## A computational survey of formation energy, density and mean nearest-neighbour distance in crystals that contain niobium

I calculated the formation energy, density and mean nearest-neighbour distance of 12 crystals that contain niobium with PET-OMAD-S in UPET and list the results in the table below. Unlike the other columns, the mean atomic mass requires no calculation and is derived from the formula alone.

\begin{tabular}{lrrrr}
\hline
crystal & mean atomic mass (u) & formation energy (eV/atom) & density (g/cm³) & mean nearest-neighbour distance (Å) \\
\hline
TaNbW2 (P4/mmm) & 160.38 & -0.046 & 16.112 & 2.78 \\
HfNb2CN2 (P3m1) & 67.39 & -1.215 & 10.163 & 2.21 \\
Nb6AlPt (Pm-3) & 97.44 & -0.328 & 9.553 & 2.64 \\
Nb5Pt3Si8 (Pm) & 79.65 & -0.557 & 8.833 & 2.48 \\
YNb6Sn6 (P6/mmm) & 104.51 & -0.377 & 8.343 & 2.91 \\
Nb4C3 (R-3m) & 58.24 & -0.594 & 7.862 & 2.18 \\
Ti2Nb2CN3 (I4/mmm) & 41.95 & -1.394 & 6.878 & 2.13 \\
TaNbSe8 (P422) & 90.56 & -0.568 & 6.849 & 2.55 \\
Nb2Cd3Sb4 (P-43m) & 112.23 & 0.240 & 6.589 & 2.72 \\
Ti3NbC4 (Pm-3m) & 35.57 & -0.887 & 5.797 & 2.17 \\
TiNbSi4 (F222) & 42.19 & -0.671 & 4.959 & 2.54 \\
YNbSi4 (Amm2) & 49.03 & -0.586 & 4.851 & 2.56 \\
\hline
\end{tabular}

In general, the formation energy is higher where the mean atomic mass is higher, although the trend is not strict. An exception is found for HfNb2CN2 and TiNbSi4: the mean atomic mass of HfNb2CN2 is higher (67.39 u against 42.19 u), yet its formation energy is lower (-1.215 eV/atom against -0.671 eV/atom). I find the highest formation energy for Nb2Cd3Sb4 and the lowest for Ti2Nb2CN3, at 0.240 eV/atom and -1.394 eV/atom respectively.